The table lists volume per atom and shear modulus for 12 crystals that contain bismuth, all calculated with PET-MAD-S 1.6 in UPET.

\begin{tabular}{lrr}
\hline
crystal & volume per atom (Å³) & shear modulus (GPa) \\
\hline
WMoBiP3 (Cm) & 17.1 & 96.36 \\
Sn2Bi2Te5 (Cm) & 35.4 & 13.70 \\
Ga3Bi2P (Imm2) & 27.6 & 30.30 \\
Ca4ZnBi (P4mm) & 32.1 & 17.91 \\
YBi2 (Cmce) & 30.5 & 24.03 \\
Ga2InBi2As (I-4m2) & 30.8 & 23.36 \\
Ca2BiCl (P3m1) & 35.0 & 4.84 \\
Mg4GaBi (R-3m) & 25.0 & 26.69 \\
SrLaBi (I4/mmm) & 36.3 & 21.59 \\
Pd2Bi2TeSe (P2\_1) & 24.3 & 27.36 \\
SrCaBi (Imm2) & 36.2 & 22.30 \\
Rb2CuBiCl6 (P4/mmm) & 29.3 & 11.80 \\
\hline
\end{tabular}

On the whole, volume per atom and shear modulus move in opposite directions. Where the volume per atom is larger, the shear modulus is mostly lower. Not every pair follows the tendency. The volume per atom of SrCaBi is larger than that of Rb2CuBiCl6 (36.2 Å³ versus 29.3 Å³), while its shear modulus of 22.30 GPa is higher than the 11.80 GPa of Rb2CuBiCl6. At the top of the range sits WMoBiP3, with a shear modulus of 96.36 GPa. Ca2BiCl is at the bottom with 4.84 GPa.